Crystals of space group R-3m: calculated minimum direct gaps

Below we give the minimum direct gaps for 10 crystals of space group R-3m, as calculated with PBEsol in SIESTA 5.4.2. All calculations use structures that we first relax with r2SCAN. The mean atomic mass column reflects the composition only and is not a result of the calculations.

| crystal | minimum direct gap (eV) | mean atomic mass (u) |
|---|---|---|
| ScAuS2 | 1.8 | 76.51 |
| InAuS2 | 1.0 | 93.98 |
| AlAgO2 | 1.9 | 41.71 |
| Mg3Zn2O5 | 2.9 | 28.37 |
| Sr3Ta2O8 | 4.1 | 57.90 |
| Mg3Hg2O5 | 0.7 | 55.41 |
| Mg3Cd2O5 | 1.7 | 37.77 |
| CsLuS2 | 2.6 | 93.00 |
| GeSnO4 | 1.8 | 42.56 |
| HfSnO4 | 2.7 | 60.20 |

In this set, the mean atomic mass does not follow the minimum direct gap in any evident way. The series Mg3Zn2O5 2.9 eV, Mg3Cd2O5 1.7 eV, Mg3Hg2O5 0.7 eV differs in one element only, taken down a group, and shows a minimum direct gap that falls throughout.